## A table of density of states near the Fermi level and work function for films that contain zirconium

The values in the table below are the density of states near the Fermi level and work function of 11 films that contain zirconium, calculated with PBEsol using VASP 6.6.1.

| crystal | crystal structure | film | DOS within 0.2 eV of the Fermi level (states/eV per atom) | work function (eV) |
|---|---|---|---|---|
| Zr3Hf2N5(100) | C2/m | 9.3 Å | 0.3 | 4.0 |
| ZrWTe8(110) | P422 | 13.7 Å | 0.4 | 4.0 |
| ZrHf3Ti2N6(100) | C2/m | 9.4 Å | 0.4 | 3.1 |
| ZrPtSi2(010) | Pmn2_1 | 11.5 Å | 0.5 | 3.7 |
| ZrGa3(100) | I4/mmm | 5.8 Å | 0.7 | 4.2 |
| Zr2ZnPt(110) | P4mm | 9.5 Å | 0.7 | 4.1 |
| ZrRuP(010) | Pnma | 7.7 Å | 0.7 | 4.2 |
| Zr2HfNbN4(11-20) | P-6m2 | 4.6 Å | 0.8 | 3.7 |
| ZrTe(010) | Pnma | 3.7 Å | 1.1 | 3.9 |
| LiZr4CuPt2(110) | – | 9 Å, Li at the surface | 1.2 | 3.9 |
| Zr3Al(0001) | – | 10 Å, Zr at the surface | 1.5 | 4.1 |

No crystal in the table has a density of states near the Fermi level above that of Zr3Al(0001), which is 1.5 states/eV per atom, or below that of Zr3Hf2N5(100), which is 0.3 states/eV per atom. I looked for a link between the work function and the density of states near the Fermi level, but within this table there is none that stands out.